**The mean nearest-neighbour distance, band gap and minimum optical phonon frequency of crystals of space group R3m**

Below are calculated values for 12 crystals of space group R3m. The table gives the mean nearest-neighbour distance, band gap and minimum optical phonon frequency, computed with PBEsol in SIESTA.

```
crystal,mean nearest-neighbour distance (Å),band gap (eV),min. optical phonon at Γ (cm⁻¹)
InBN2,1.713,0.864,174
SiPbC2,1.983,0.471,138
LiBS2,1.977,0.771,128
CdSiN2,1.840,0.000,105
NaCSN,1.656,3.523,89
ZnSnN2,2.045,0.000,88
LiBSe2,2.115,0.000,70
NaSeCN,1.705,3.094,56
GaInAs2,2.518,0.000,48
Cd2AsCl,2.607,0.000,31
GaSbAs2,2.548,0.000,26
LiBTe2,2.338,0.000,25
```

As a tendency, the mean nearest-neighbour distance is smaller in crystals whose minimum optical phonon frequency is higher. SiPbC2 and NaSeCN go against this. SiPbC2 has a higher minimum optical phonon frequency (138 cm⁻¹ against 56 cm⁻¹), yet its mean nearest-neighbour distance is larger (1.983 Å against 1.705 Å). Of all crystals in the table, InBN2 has the highest minimum optical phonon frequency and LiBTe2 the lowest.